**Computed lattice parameter b, lattice parameter c and density for crystals of space group P1**

For 7 crystals of space group P1, the table gives the lattice parameter b, lattice parameter c and density as calculated with optB88-vdW in SIESTA.

```
crystal       b (Å)  c (Å)  density (g/cm³)
CdAg2HgAs2S6   6.68   7.81             5.28
YTaBr7Cl       6.48   7.78             4.56
YTaIBr7        6.71   7.76             4.79
YTaBr7F        6.41   7.69             4.58
W3Te4S2        5.99   7.29             8.48
Mg4SiGe2SnN8   5.63   6.73             4.17
Ta2NbW3C5      5.42   5.43            13.72
```

For these crystals, density and lattice parameter c are not clearly related. The density ranges from 4.17 g/cm³ for Mg4SiGe2SnN8 to 13.72 g/cm³ for Ta2NbW3C5. Crystals that contain yttrium (3 in the table) average 4.64 g/cm³ in density, the others 7.91 g/cm³. Whether every crystal listed can be synthesized is not established by these calculations. Some are known only on paper.